This entry covers 6 germanium vacancies in crystals that contain carbon. Their defect formation energy and density of states near the Fermi level come from r2SCAN calculations run in the unnamed code.

| crystal | crystal structure | defect | defect formation energy (eV) | DOS within 0.4 eV of the Fermi level (states/eV per atom) |
|---|---|---|---|---|
| Si2GeSnC2 | I-4m2 | Ge vacancy, cell of 29 atoms | -0.634 | 0.0 |
| Si3Ge7C4 | R3m | Ge vacancy (site 3 of 7), cell of 41 atoms | 2.234 | 0.2 |
| Si3GeC2 | Cmc2_1 | Ge vacancy, cell of 23 atoms | 1.559 | 0.1 |
| SiGe2C | P3m1 | Ge vacancy (next to 3 Ge and 1 Si), cell of 31 atoms | -0.409 | 0.1 |
| Si5Ge3SnC3 | Cm | Ge vacancy (site 2 of 3), cell of 23 atoms | 0.607 | 0.2 |
| GePb3C2 | P3m1 | Ge vacancy, cell of 23 atoms | -1.178 | 0.2 |

No clear link between the density of states near the Fermi level and the defect formation energy shows up in these results. The highest defect formation energy belongs to the Ge vacancy in Si3Ge7C4, and the lowest to the Ge vacancy in GePb3C2.